**Calculated basal-plane lattice thermal conductivity at 300 K, minimum direct gap and mean nearest-neighbour distance of crystals of space group R-3m**

Listed here are 7 crystals of space group R-3m with their basal-plane lattice thermal conductivity at 300 K, minimum direct gap and mean nearest-neighbour distance. The values were calculated with PBEsol, using VASP.

| crystal | basal-plane lattice thermal conductivity at 300 K (W/(m K)) | minimum direct gap (eV) | mean nearest-neighbour distance (Å) |
|---|---|---|---|
| K4ZnAs2 | 1 | 0.82 | 2.896 |
| CsScSe2 | 3 | 1.89 | 2.919 |
| Ba2CuClO2 | 4 | 2.29 | 2.290 |
| Mg3ZnO4 | 14 | 3.28 | 2.106 |
| Sc4GaN5 | 14 | 1.26 | 2.206 |
| Al4C3 | 26 | 1.92 | 1.966 |
| NaAlO2 | 26 | 4.91 | 2.040 |

The mean nearest-neighbour distance and the basal-plane lattice thermal conductivity at 300 K broadly move in opposite directions: where the former is larger, the latter is usually lower. Compared with K4ZnAs2, CsScSe2 has the larger mean nearest-neighbour distance (2.919 Å against 2.896 Å) and yet the higher basal-plane lattice thermal conductivity at 300 K (3 W/(m K) against 1 W/(m K)). At one end of the range stands CsScSe2, with a mean nearest-neighbour distance of 2.919 Å. At the other stands Al4C3, with 1.966 Å.